# Calculated volume per atom and formation energy for crystals of space group P3m1

For 9 crystals of space group P3m1, the volume per atom and formation energy were obtained from rev-vdW-DF2 calculations carried out in VASP 6.6.1, and the results are compiled below. The mean atomic mass is not a calculated result but follows directly from the chemical formula.

| crystal | mean atomic mass (u) | volume per atom (Å³) | formation energy (eV/atom) |
|---|---|---|---|
| Zr3Ge2Sn3C4 | 68.59 | 19.515 | 0.20 |
| ReWTe3S | 130.82 | 23.453 | −0.04 |
| GaGeSb3Te7 | 116.74 | 30.403 | −0.13 |
| Ti3WTe6Se2 | 104.25 | 25.285 | −0.55 |
| TaWSe2S2 | 97.81 | 19.941 | −0.86 |
| Nb4Te2Se3S3 | 79.99 | 22.141 | −0.86 |
| TiMoSeS3 | 53.16 | 19.019 | −1.08 |
| Ti4Se5S3 | 56.88 | 20.483 | −1.28 |
| MgGe2SnO5 | 40.92 | 14.951 | −1.52 |

Among the crystals listed, GaGeSb3Te7 exhibits the largest volume per atom, at 30.403 Å³, while MgGe2SnO5 exhibits the smallest, at 14.951 Å³. A broad positive correlation between volume per atom and mean atomic mass is observed, with a larger volume per atom mostly going together with a higher mean atomic mass. One counterexample is found in GaGeSb3Te7, whose volume per atom is larger than that of ReWTe3S (30.403 Å³ against 23.453 Å³) while its mean atomic mass is lower (116.74 u against 130.82 u). The mean volume per atom is 25.320 Å³ for the 4 members that contain tellurium and 18.782 Å³ for the remainder of the set.